## Calculated ionisation energy and minimum direct gap of films that contain antimony

Calculations with HSEsol in the unnamed code give the ionisation energy and minimum direct gap of the 7 films that contain antimony listed in the table below. Before these calculations were made, the structures were relaxed with PBEsol, a different method.

```
crystal	crystal structure	film	ionisation energy (eV)	minimum direct gap (eV)
Al4SbAsP2(11-20)	R3m	8.0 Å	5.614	1.79
AlInSbAs(11-20)	P3m1	6.5 Å	5.504	1.61
Al3InSb3As(11-20)	R3m	4.3 Å	4.625	1.58
Ga4Sb2AsP(11-20)	–	8 Å, P at the surface	5.211	1.54
GaIn2Sb2As(100)	Imm2	8.8 Å	4.973	1.38
K5Ba2Sb3(100)	I4/mmm	11.6 Å	2.661	0.79
Ga4Sb2AsN(11-20)	–	8 Å, N at the surface	4.939	0.65
```

The ionisation energy spans a range from 2.661 eV for K5Ba2Sb3(100) up to 5.614 eV for Al4SbAsP2(11-20). On the whole, the minimum direct gap is larger where the ionisation energy is higher. This is a tendency, not a strict law.

Compare GaIn2Sb2As(100) with Al3InSb3As(11-20). The ionisation energy is 4.973 eV for GaIn2Sb2As(100) and 4.625 eV for Al3InSb3As(11-20), so that of GaIn2Sb2As(100) is higher. Even so, the minimum direct gap of GaIn2Sb2As(100), 1.38 eV, is smaller than that of Al3InSb3As(11-20), 1.58 eV. GaIn2Sb2As(100) and Ga4Sb2AsN(11-20) have nearly the same ionisation energy, 4.973 eV and 4.939 eV, but clearly different minimum direct gap: 1.38 eV for GaIn2Sb2As(100) and 0.65 eV for Ga4Sb2AsN(11-20).